### Outward shift of the neighbours, defect formation energy and maximum shift of a host atom of point defects in crystals that contain germanium

Using PET-OMat-S in UPET, we calculated the outward shift of the neighbours, defect formation energy and maximum shift of a host atom of 12 point defects in crystals that contain germanium, and the results are listed below.

| crystal | crystal structure | defect | mean outward shift of neighbours (Å) | defect formation energy (eV) | max. shift of a host atom (Å) |
|---|---|---|---|---|---|
| Si5Ge4Sn3 | P3m1 | Si-on-Ge antisite (site 2 of 4), cell of 36 atoms | −0.05 | 0.11 | 0.05 |
| Al2Ga2GeO8 | C2/m | Ge-on-Ga antisite, cell of 26 atoms | −0.05 | 2.22 | 0.06 |
| Si5Ge6Sn | P3m1 | Sn-on-Ge antisite (site 6 of 6), cell of 36 atoms | 0.13 | 0.36 | 0.14 |
| Ge7Sn | P3m1 | Sn-on-Ge antisite (site 2 of 7), cell of 32 atoms | 0.11 | 0.18 | 0.17 |
| GeSnO4 | Pmn2_1 | Sn vacancy, cell of 23 atoms | 0.06 | 10.84 | 0.18 |
| ThRu2Ge2 | I4/mmm | Ru vacancy, cell of 24 atoms | −0.25 | 1.24 | 0.25 |
| SiGe7 | P3m1 | Ge vacancy (site 3 of 7), cell of 71 atoms | −0.38 | 2.56 | 0.39 |
| Si3Ge3SnC | R3m | Ge vacancy (site 3 of 3), cell of 31 atoms | −0.15 | 3.01 | 0.45 |
| Si4GeC3 | Amm2 | Ge vacancy, cell of 31 atoms | −0.28 | −0.67 | 0.46 |
| SrAlGe | P-6m2 | Sr vacancy, cell of 23 atoms | −0.14 | 2.17 | 0.49 |
| Si5Ge2C3 | Cm | Si vacancy (site 5 of 5), cell of 29 atoms | 0.04 | −0.09 | 1.81 |
| Si3Ge | P3m1 | Si vacancy (next to 4 Si), cell of 71 atoms | −0.60 | 2.75 | 2.23 |

At the top end of the defect formation energy range sits the Sn vacancy in GeSnO4 with 10.84 eV, and at the bottom end sits the Ge vacancy in Si4GeC3 with −0.67 eV. In this table, defect formation energy and outward shift of the neighbours show no clear relation to each other. These are neutral defects, and each energy assumes atoms are exchanged with the pure elements.